Here 9 crystals of three elements are compared by their minimum optical phonon frequency, bulk modulus and shear modulus, each value calculated with PET-OMat-S as implemented in UPET 0.3.1.

| crystal | min. optical phonon at Γ (cm⁻¹) | bulk modulus (GPa) | shear modulus (GPa) |
|---|---|---|---|
| Co3Ge2Se2 (R-3m) | -76.8 | 95 | 52.86 |
| Sc3AlGe (Pm-3m) | -31.9 | 60 | 38.15 |
| TaSi3Ge4 (P-43m) | 77.8 | 68 | 26.95 |
| MnFe3Pt2 (P4/mmm) | 81.1 | 229 | 117.92 |
| Mn3Rh3Sn2 (P4mm) | 95.4 | 96 | 51.94 |
| ZrNbO4 (P-4m2) | 111.7 | 163 | 66.07 |
| Mn6GePb (P4/mmm) | 113.0 | 98 | 60.69 |
| TaCo2Ru (P4/mmm) | 134.3 | 235 | 118.25 |
| TiNb2C3 (Immm) | 168.2 | 278 | 167.79 |

The minimum optical phonon frequency ranges from -76.8 cm⁻¹ for Co3Ge2Se2 up to 168.2 cm⁻¹ for TiNb2C3. Bulk modulus and minimum optical phonon frequency tend to move together here, a higher bulk modulus mostly coming with a higher minimum optical phonon frequency. Against the tendency, MnFe3Pt2 combines a higher bulk modulus than Mn6GePb (229 GPa against 98 GPa) with a minimum optical phonon frequency that is lower (81.1 cm⁻¹ against 113.0 cm⁻¹). Splitting the table helps. For the 4 crystals that contain germanium, the mean minimum optical phonon frequency is 20.5 cm⁻¹, and for the remaining ones it is 118.1 cm⁻¹. Look at the sign of each phonon frequency in the table. A negative sign indicates an imaginary frequency, and this means the structure is unstable in the present form.